# Table of electron affinity, minimum direct gap and ionisation energy for films that contain cadmium

For 7 films that contain cadmium, the electron affinity, minimum direct gap and ionisation energy were calculated with PBE in SIESTA and are given below. The structures used here come from an earlier relaxation with PBEsol.

| crystal | crystal structure | film | electron affinity (eV) | minimum direct gap (eV) | ionisation energy (eV) |
|---|---|---|---|---|---|
| MgZn2CdS4(11-20) | P3m1 | 3.9 Å | 3.132 | 3.27 | 6.4 |
| Zn4CdSe5(100) | I-4m2 | 6.1 Å | 3.593 | 1.98 | 5.6 |
| Zn2CdHgS4(010) | Cm | 9.9 Å | 3.768 | 1.92 | 5.7 |
| Cd5TeSeS3(11-20) | R3m | 8.5 Å | 3.873 | 1.65 | 5.5 |
| CdSiTeC(11-20) | P3m1 | 7.7 Å | 4.061 | 0.70 | 4.5 |
| CdCu2GeSe4(100) | I-42m | 8.6 Å | 4.610 | 0.73 | 5.3 |
| TiCdCu2S4(100) | I-42m | 8.2 Å | 5.508 | 0.73 | 6.1 |

In the table, CdSiTeC(11-20) has the lowest ionisation energy, 4.5 eV, and MgZn2CdS4(11-20) the highest, 6.4 eV. A larger minimum direct gap mostly goes with a higher ionisation energy. Compare Zn4CdSe5(100) and TiCdCu2S4(100): minimum direct gap 1.98 eV and 0.73 eV, ionisation energy 5.6 eV and 6.1 eV. Despite the larger minimum direct gap, Zn4CdSe5(100) has the lower ionisation energy. Splitting the table into the 4 crystals that contain sulfur and the rest gives mean ionisation energies of 5.9 eV and 5.1 eV.